The table below holds 8 films with (010) faces. Its columns give the minimum direct gap, electron affinity and ionisation energy. The values come from calculations with vdW-DF2 in SIESTA 5.4.2. These calculations use structures that were relaxed with PBEsol.

```
crystal         crystal structure             film  minimum direct gap (eV)  electron affinity (eV)  ionisation energy (eV)
PdSeS(010)                 P2_1/c            5.7 Å                      0.8                   4.916                   5.491
GaInN2(010)                    Cm            6.7 Å                      0.9                   4.844                   5.734
CaCdS2O8(010)                Amm2            3.5 Å                      3.1                   4.420                   7.485
Ge3Sn(010)                 P2_1/m  8.2 Å, H-capped                      0.9                   4.084                   4.984
Pb2O3(010)                   Cmcm            5.5 Å                      2.1                   3.944                   5.554
YTaO4(010)                   P2/c           10.8 Å                      4.2                   3.664                   7.763
NaLiY2Se4(010)               C2/m           10.1 Å                      1.4                   3.221                   4.632
KIO3(010)                  P2_1/m           12.7 Å                      3.4                   2.944                   6.318
```

- The ionisation energy and the minimum direct gap tend to go together. A higher ionisation energy mostly comes with a larger minimum direct gap.
- One exception is PdSeS(010) against NaLiY2Se4(010). PdSeS(010) has the higher ionisation energy (5.491 eV against 4.632 eV). Yet its minimum direct gap is smaller: 0.8 eV against 1.4 eV.
- YTaO4(010) has the largest minimum direct gap here, 4.2 eV. PdSeS(010) has the smallest, 0.8 eV.
- Consider the 4 crystals that contain oxygen. Their minimum direct gap averages 3.2 eV. For all other crystals, the average is 1.0 eV.